Here 6 crystals that contain germanium are listed with band gap and effective electron mass. These values were calculated in VASP with optB88-vdW. Before these calculations, all structures were relaxed with PBEsol.

```
crystal    structure  band gap (eV)  electron mass (mₑ)
Ge2SnN4           Pm          1.062                 0.2
SiGe5N8          I-4          2.311                 0.3
SiGe3O8         C2/m          2.198                 0.3
MgGePN          P3m1          1.374                 0.3
Si2GeO6         C222          4.405                 0.5
Sc2SiGeO7         Cm          4.509                 2.3
```

A larger band gap mostly goes with a larger effective electron mass. This is a tendency, not a strict rule. At 4.509 eV, Sc2SiGeO7 has the largest band gap in the table. At the other end stands Ge2SnN4, with 1.062 eV. Crystals that contain oxygen number 3. Their band gap averages 3.704 eV. The rest average 1.582 eV.